Listed below are the minimum direct gaps of 11 crystals that contain oxygen, as calculated in GPAW 26.7.0 with WC. Prior to these calculations, the crystal structures were relaxed with HSE06. The mean atomic mass listed in the table is not a result of the calculations but follows directly from the chemical formula.

| crystal | structure | mean atomic mass (u) | minimum direct gap (eV) |
|---|---|---|---|
| Cs2Rb2Br2O | I4/mmm | 87.51 | 0.55 |
| CaGe2O5 | C2/c | 33.17 | 2.77 |
| Rb2Li2Br2O | I4/mmm | 51.52 | 2.08 |
| BiFeO3 | R3c | 62.56 | 0.84 |
| KNbO3 | P4mm | 36.00 | 2.48 |
| Rb2K2Br2O | I4/mmm | 60.71 | 1.06 |
| CaTiO3 | I4/mcm | 27.19 | 2.32 |
| ScAgO2 | P6_3/mmc | 46.21 | 2.63 |
| Zr2HfTiO8 | Cmm2 | 44.73 | 2.69 |
| HfO2 | P2_1/c | 70.16 | 3.96 |
| HfO2 | P4_2/nmc | 70.16 | 4.70 |

The minimum direct gap ranges from 0.55 eV for Cs2Rb2Br2O to 4.70 eV for HfO2 (P4_2/nmc). The mean atomic mass does not appear to follow the minimum direct gap in any consistent way across this set of crystals. The 3 crystals that contain hafnium have a mean minimum direct gap of 3.78 eV, against 1.84 eV for the remaining crystals.